## Refractive index, lattice parameter c and lattice parameter b of crystals of space group Immm that contain nitrogen from calculation

The table below lists the refractive index, lattice parameter c and lattice parameter b of 8 crystals of space group Immm that contain nitrogen. I calculated all values with PBEsol in VASP.

```
crystal  long-wavelength refractive index    c (Å)   b (Å)
Hf2SN2                                2.8  11.3281  4.1110
Y2InN3                                3.1  10.0456  4.8298
ScIn2N3                               3.1   9.6530  4.6402
YAl2N3                                2.7   9.1453  4.5696
Al2InN3                               2.5   9.0996  4.3285
ScAl2N3                               2.7   8.8581  4.2906
Al2GaN3                               2.4   8.7190  4.1068
Al2BN3                                2.6   8.1739  4.0034
```

As a tendency, the refractive index and the lattice parameter c rise together in this table. Compare ScIn2N3 with Hf2SN2. Although ScIn2N3 has the higher refractive index, 3.1 against 2.8, its lattice parameter c of 9.6530 Å is smaller than that of Hf2SN2, 11.3281 Å. Of the crystals in the table, 5 contain aluminium. Their mean refractive index is 2.6, while the others average 3.0.